**Bulk modulus, band gap and mean nearest-neighbour distance of crystals of three elements**

Calculations with r2SCAN in VASP 6.6.1 gave the bulk modulus, band gap and mean nearest-neighbour distance of 6 crystals of three elements, which are listed in the table. Mean atomic masses were taken from the formulas, not from the calculations.

```
crystal	structure	bulk modulus (GPa)	band gap (eV)	mean atomic mass (u)	mean nearest-neighbour distance (Å)
In2AsP	P4/nmm	76	0.00	83.88	2.7468
SrAgO2	P4/mmm	106	0.00	56.87	2.2487
GaFeCo2	Heusler	202	0.00	60.86	2.4545
Al3SbP2	P3m1	75	0.53	44.11	2.4148
CsAlS2	C2/c	17	4.10	56.00	2.6121
BeMoO4	F-43m	86	4.40	28.16	1.6403
```

Although SrAgO2 and CsAlS2 were close in mean atomic mass, at 56.87 u and 56.00 u, their band gaps of 0.00 eV and 4.10 eV were clearly apart. A higher mean atomic mass tended to go with a smaller band gap in this table. Not every pair followed it. CsAlS2 had a higher mean atomic mass than Al3SbP2 (56.00 u against 44.11 u), but a band gap of 4.10 eV, which was larger than the 0.53 eV of Al3SbP2.